The density and mean nearest-neighbour distance of crystals with the cubic perovskite structure from calculation

For 8 crystals with the cubic perovskite structure I computed the density and mean nearest-neighbour distance with PET-OMat-S. The calculations were carried out in UPET, and the table summarizes the results. The mean atomic mass is given for reference and comes from the chemical formula, not from any calculation.

```
crystal  density (g/cm³)  mean nearest-neighbour distance (Å)  mean atomic mass (u)
ScTiO3              4.10                                2.084                  28.2
YTiO3               5.19                                2.109                  37.0
SrCoO3              5.61                                2.091                  38.9
LaTiO3              6.28                                2.143                  47.0
LaFeO3              6.53                                2.140                  48.6
RbTaO3              7.76                                2.202                  62.9
MnTlF3              6.54                                2.336                  63.3
CsSnI3              4.20                                3.410                 126.5
```

The mean nearest-neighbour distance ranges from 2.084 Å for ScTiO3 to 3.410 Å for CsSnI3. On the whole, the mean nearest-neighbour distance rises with the mean atomic mass: where the mean atomic mass is higher, the mean nearest-neighbour distance is mostly larger too. The trend breaks down for SrCoO3 relative to YTiO3. Its mean atomic mass is higher, at 38.9 u against 37.0 u, but its mean nearest-neighbour distance is smaller, at 2.091 Å against 2.109 Å. The mean nearest-neighbour distance increases steadily along the series ScTiO3 2.084 Å, YTiO3 2.109 Å, LaTiO3 2.143 Å, in which a single element moves down its group.